The table below lists maximum atomic spin moment and gap between filled and empty levels for 7 point defects in crystals that contain oxygen. These are calculated values, obtained with WC using SIESTA. The atomic positions and cell shapes were taken from a prior r2SCAN relaxation.

| crystal | crystal structure | defect | max. spin moment of an atom (μB) | gap between filled and empty levels (eV) |
|---|---|---|---|---|
| GeNi2O4 | spinel | H-doped, cell of 28 atoms | 1.57 | 0.169 |
| ScAlO3 | R32 | Al vacancy, cell of 39 atoms | 0.57 | 0.000 |
| ZnWO4 | P2/c | As-doped, cell of 24 atoms | 0.58 | 0.594 |
| MnSe2O6 | P2_1/c | 12.5% Sb | 2.67 | 0.419 |
| Al2CO | P-6m2 | Al vacancy (next to 3 C and 2 O), cell of 31 atoms | 0.21 | 0.000 |
| MgCdSiSnO6 | R3 | Mg vacancy, cell of 69 atoms | 0.11 | 0.000 |
| ZrHfTiGeO8 | I-4 | Cu interstitial, cell of 25 atoms | 0.69 | 0.025 |

On the whole, the gap between filled and empty levels rises along with the maximum atomic spin moment: where the maximum atomic spin moment is larger, the gap between filled and empty levels is usually larger too. An example that does not fit is H-doped GeNi2O4 against As-doped ZnWO4: 1.57 μB against 0.58 μB in maximum atomic spin moment, but 0.169 eV against 0.594 eV in gap between filled and empty levels, so the gap between filled and empty levels of H-doped GeNi2O4 is smaller.